For 13 crystals of three elements, densities of states near the Fermi level were calculated with RPBE using PySCF. The results are listed below. Before the calculations, each structure was relaxed with PBE. Mean atomic mass comes directly from the chemical formula, not from the calculations.

```
crystal   structure  mean atomic mass (u)  DOS within 0.2 eV of the Fermi level (states/eV per atom)
TaNbC2        P-6m2                 74.47                                                      0.837
NiSbO3         P4mm                 45.69                                                      0.394
CaCdSn2      P4/mmm                 97.48                                                      0.402
VNi2Si         Pmm2                 49.10                                                      0.748
LaIrSi3        I4mm                 83.08                                                      0.310
LaHf3Bi5      P-62m                191.03                                                      0.549
NiBiO3         P4mm                 63.13                                                      0.336
HfW3C4        P-43m                 97.26                                                      0.493
In2SbP          R3m                 95.59                                                      0.051
Mn3SnC        Pm-3m                 59.11                                                      0.931
CaAl2Si2      P-3m1                 30.04                                                      0.120
Ge3Pb2C3       P3m1                 83.54                                                      0.204
Mn3ZnC        Pm-3m                 48.44                                                      0.527
```

The data show no consistent pattern between density of states near the Fermi level and mean atomic mass.